## Point defects in crystals that contain silicon: defect formation energy and gap between filled and empty levels

We calculated the defect formation energy and gap between filled and empty levels of 9 point defects in crystals that contain silicon. The method was r2SCAN, and the program was VASP.

| crystal | crystal structure | defect | defect formation energy (eV) | gap between filled and empty levels (eV) |
|---|---|---|---|---|
| MgZnSiO4 | Imma | O interstitial, cell of 29 atoms | 1.6 | 3.792 |
| SiGeO4 | Cmmm | O vacancy (next to 1 Ge and 2 Si), cell of 23 atoms | 5.2 | 3.724 |
| HfSiO4 | I4_1/amd | O vacancy, cell of 35 atoms | 6.3 | 3.512 |
| SiGeSn2O8 | P2 | Ge-on-Si antisite, cell of 48 atoms | 3.0 | 2.914 |
| Si3Ge6SnPb2 | P31m | Pb-on-Si antisite (next to 3 Ge and 1 Pb), cell of 36 atoms | 0.0 | 0.000 |
| Si10Ge12SnPb | P1 | Si vacancy (site 6 of 10), cell of 23 atoms | 2.5 | 0.000 |
| Si15Ge | Amm2 | Si vacancy (site 3 of 8), cell of 31 atoms | 3.5 | 0.000 |
| Si5Ge | Cmc2_1 | Si vacancy (site 5 of 5), cell of 35 atoms | 3.7 | 0.000 |
| Si5GeC6 | P3m1 | Cu interstitial, cell of 49 atoms | 6.1 | 0.000 |

- The defect formation energy of the O vacancy in HfSiO4 is the highest in this set, at 6.3 eV. At the other end, the Pb-on-Si antisite in Si3Ge6SnPb2 has a defect formation energy of 0.0 eV.
- No clear trend links the gap between filled and empty levels to the defect formation energy here.
- Compare the O interstitial in MgZnSiO4 and the O vacancy in SiGeO4. Their gaps between filled and empty levels are 3.792 eV and 3.724 eV, nearly equal. Their defect formation energies are 1.6 eV and 5.2 eV, clearly different.
- Of the crystals listed, 3 contain tin. These have a mean defect formation energy of 1.8 eV, compared with 4.4 eV for the remainder.

All defects are neutral. Their energies refer to atoms exchanged with the pure elements.